Computed volume per atom and formation energy of crystals of space group Fm-3m

For 8 crystals of space group Fm-3m, we calculated the volume per atom and formation energy with PW91, using GPAW 26.7.0. The results are given below.

```
crystal    volume per atom (Å³)  formation energy (eV/atom)
In3W                     21.574                       0.905
InW3                     17.099                       0.583
WMo3                     15.862                      −0.007
Li3Ga                    16.236                      −0.222
ScTaGe2O6                13.017                      −2.025
K2TaNbO6                 12.979                      −2.649
Ba2LiAgF6                15.502                      −2.958
Sr2HfTiO6                13.210                      −3.267
```

A larger volume per atom is, in most cases, accompanied by a higher formation energy. The trend does not hold for Ba2LiAgF6 and ScTaGe2O6. Although the volume per atom of Ba2LiAgF6 is larger (15.502 Å³ compared with 13.017 Å³), its formation energy is lower, at −2.958 eV/atom against −2.025 eV/atom. The volume per atom is largest for In3W (21.574 Å³) and smallest for K2TaNbO6 (12.979 Å³).